### Elastic constant C13 and density of crystals that contain sulfur

The table below lists elastic constant C13 and density for 6 crystals that contain sulfur. All values are calculated, using MACE-MPA-0 in MACE.

| crystal | structure | C13 (GPa) | density (g/cm³) |
|---|---|---|---|
| Ni4P3S5 | R3 | 70.5 | 4.626 |
| CdSnS2 | P4/mmm | 35.2 | 5.358 |
| GaIn3S6 | R3 | 48.6 | 4.653 |
| La2Ti2SO5 | P4/mmm | 79.2 | 5.779 |
| ZnPb3S4 | R-3m | 46.7 | 6.993 |
| Zn2BeHgS4 | P3m1 | 40.4 | 4.809 |

The density ranges from 4.626 g/cm³ for Ni4P3S5 to 6.993 g/cm³ for ZnPb3S4. In this set, density and elastic constant C13 look unrelated.